Films that contain boron: calculated ionisation energy, electron affinity and band gap

The table below lists the ionisation energy, electron affinity and band gap of 8 films that contain boron, as calculated with PBE in VASP 6.6.1.

| crystal | crystal structure | film | ionisation energy (eV) | electron affinity (eV) | band gap (eV) |
|---|---|---|---|---|---|
| BN(110) | zinc blende | 3.8 Å | 6.2 | 5.75 | 0.478 |
| B2AsN(010) | C2/m | 5.2 Å | 5.2 | 4.96 | 0.271 |
| LiBC5(010) | – | 12 Å, C at the surface | 5.2 | 4.95 | 0.264 |
| AlBAs2(11-20) | – | 9 Å, As at the surface | 4.9 | 4.49 | 0.430 |
| AlBSb2(11-20) | R3m | 4.0 Å | 5.1 | 4.06 | 1.087 |
| YInB2N4(010) | Cm | 7.2 Å | 4.3 | 3.15 | 1.127 |
| AlBN2(11-20) | – | 7 Å, N at the surface | 5.0 | 2.52 | 2.440 |
| Rb3B3H8Cl4(001) | – | 10 Å, Cl at the surface | 3.8 | 2.49 | 1.338 |

The largest band gap in the table belongs to AlBN2(11-20) (2.440 eV). The smallest belongs to LiBC5(010) (0.264 eV). In general, crystals with a larger band gap have a smaller electron affinity, although the relation is not strict. This does not hold for BN(110) and LiBC5(010). The band gap is 0.478 eV for BN(110) and 0.264 eV for LiBC5(010), whereas the electron affinity is 5.75 eV for BN(110) and 4.95 eV for LiBC5(010), so that the electron affinity of BN(110) is larger.